## Calculated volume per atom, longitudinal speed of sound, shear modulus and bulk modulus of crystals that contain nickel

The volume per atom, longitudinal speed of sound, shear modulus and bulk modulus were calculated for 9 crystals that contain nickel. The method is SevenNet-0. The program is SevenNet. The results say nothing about whether each crystal can be made. Some of them exist only on paper.

| crystal | structure | volume per atom (Å³) | longitudinal speed of sound (km/s) | shear modulus (GPa) | bulk modulus (GPa) |
|---|---|---|---|---|---|
| NiPd2Sb4 | Cm | 21.251 | 3.285 | 7 | 82 |
| CoNi3Pt8 | Pm-3m | 15.874 | 3.916 | 22 | 211 |
| FeNiPt2 | P4/mmm | 13.568 | 4.206 | 67 | 184 |
| Ni2Pd2SiGe3 | Pm | 14.710 | 4.717 | 27 | 145 |
| NiSiGe | P4/mmm | 14.522 | 5.035 | 23 | 124 |
| MgNiCu | P3m1 | 13.707 | 5.057 | 34 | 106 |
| Ni3IrSi3Ge | Pm | 13.150 | 5.081 | 36 | 166 |
| MnFeCoNi5 | Pmmm | 11.108 | 5.157 | 58 | 153 |
| Fe3NiB4 | Pm | 7.928 | 7.165 | 83 | 252 |

The longitudinal speed of sound is highest for Fe3NiB4 (7.165 km/s) and lowest for NiPd2Sb4 (3.285 km/s). Crystals with a higher longitudinal speed of sound mostly have a smaller volume per atom. One exception is NiSiGe. It has a higher longitudinal speed of sound than FeNiPt2 (5.035 km/s against 4.206 km/s), but a larger volume per atom (14.522 Å³ against 13.568 Å³). The 3 crystals that contain iron have a mean longitudinal speed of sound of 5.509 km/s. The others have a mean of 4.515 km/s.